Table: density of states near the Fermi level and Young's modulus for crystals that contain scandium

This table lists the density of states near the Fermi level and Young's modulus of 8 crystals that contain scandium. All values were calculated with r2SCAN in GPAW.

| crystal | DOS within 0.2 eV of the Fermi level (states/eV per atom) | Young's modulus (GPa) |
|---|---|---|
| ScBi (rock salt) | 0.15 | 92 |
| ScAg (CsCl type) | 0.71 | 95 |
| ScS (rock salt) | 0.52 | 149 |
| Sc2ZnPd (Heusler) | 0.59 | 110 |
| ScCd (CsCl type) | 0.83 | 95 |
| LiSc2Rh (Heusler) | 0.61 | 77 |
| ScCu (CsCl type) | 0.64 | 112 |
| ScB2 (P6/mmm) | 0.28 | 449 |

Now compare density of states near the Fermi level and Young's modulus. In this table there is no clear relation between them. For ScB2 the Young's modulus is 449 GPa. No crystal in the table goes above that. For LiSc2Rh it is 77 GPa, and none goes below.